### Densities across a set of crystals with the fluorite structure

For 8 crystals with the fluorite structure, we calculated the densities with PBE+D4, running the unnamed code. Here is what came out. The mean atomic mass needs no calculation, since the formula fixes it.

<table>
<tr><th>crystal</th><th>density (g/cm³)</th><th>mean atomic mass (u)</th></tr>
<tr><td>CaF2</td><td>3.1</td><td>26.0</td></tr>
<tr><td>HfO2</td><td>10.7</td><td>70.2</td></tr>
<tr><td>CdF2</td><td>6.2</td><td>50.1</td></tr>
<tr><td>SnO2</td><td>7.5</td><td>50.2</td></tr>
<tr><td>BaF2</td><td>4.9</td><td>58.4</td></tr>
<tr><td>NiSi2</td><td>4.9</td><td>38.3</td></tr>
<tr><td>PtSn2</td><td>10.6</td><td>144.2</td></tr>
<tr><td>PbF2</td><td>7.6</td><td>81.7</td></tr>
</table>

On the whole, the mean atomic mass follows the density upward, although some crystals may not fit the trend. CdF2 and BaF2 go against this. The density of CdF2 is higher (6.2 g/cm³ versus 4.9 g/cm³), but its mean atomic mass, 50.1 u, is lower than the 58.4 u of BaF2.

BaF2 has the heavier atoms, yet it is the less dense of the two. The reason is that its atoms take up more room, with a volume per atom of 19.97 Å³ against 13.45 Å³ for CdF2. The density barely separates HfO2 from PtSn2, at 10.7 g/cm³ and 10.6 g/cm³, while the mean atomic mass does, at 70.2 u and 144.2 u.